Calculated maximum shift of a host atom and defect formation energy of boron interstitials

Listed: maximum shift of a host atom and defect formation energy of 10 boron interstitials, computed with PET-OMAD-S in UPET.

| crystal | crystal structure | defect | max. shift of a host atom (Å) | defect formation energy (eV) |
|---|---|---|---|---|
| WMoB | P3m1 | B interstitial, cell of 28 atoms | 0.1 | -0.28 |
| LaHg2 | P6/mmm | B interstitial, cell of 37 atoms | 0.2 | 1.99 |
| LaB6 | Pm-3m | B interstitial, cell of 29 atoms | 0.8 | 3.23 |
| IrO2 | P4_2/mnm | B interstitial, cell of 25 atoms | 0.3 | 0.10 |
| B | R-3m | B interstitial, cell of 49 atoms | 0.1 | 2.93 |
| Zr3Ti2Si3 | P6_3/mcm | B interstitial, cell of 33 atoms | 0.0 | -0.91 |
| ZrH2 | I4/mmm | B interstitial, cell of 25 atoms | 0.1 | 1.12 |
| Ru | fcc | B interstitial, cell of 37 atoms | 0.1 | -0.08 |
| Pd | fcc | B interstitial, cell of 28 atoms | 0.1 | -1.00 |
| MgIn3Pt2 | R3m | B interstitial, cell of 25 atoms | 0.6 | 2.08 |

- A higher defect formation energy mostly goes with a larger maximum shift of a host atom here.
- The trend is not followed by the B interstitial in B and the B interstitial in IrO2. The defect formation energy of the B interstitial in B is higher (2.93 eV, against 0.10 eV for the B interstitial in IrO2), while the maximum shift of a host atom of the B interstitial in B, at 0.1 Å, is smaller than the 0.3 Å of the B interstitial in IrO2.
- At 0.8 Å, the maximum shift of a host atom of the B interstitial in LaB6 is the largest in the table. The smallest is that of the B interstitial in Zr3Ti2Si3, at 0.0 Å.

Defect energies are for neutral defects, with atoms exchanged with the pure elements.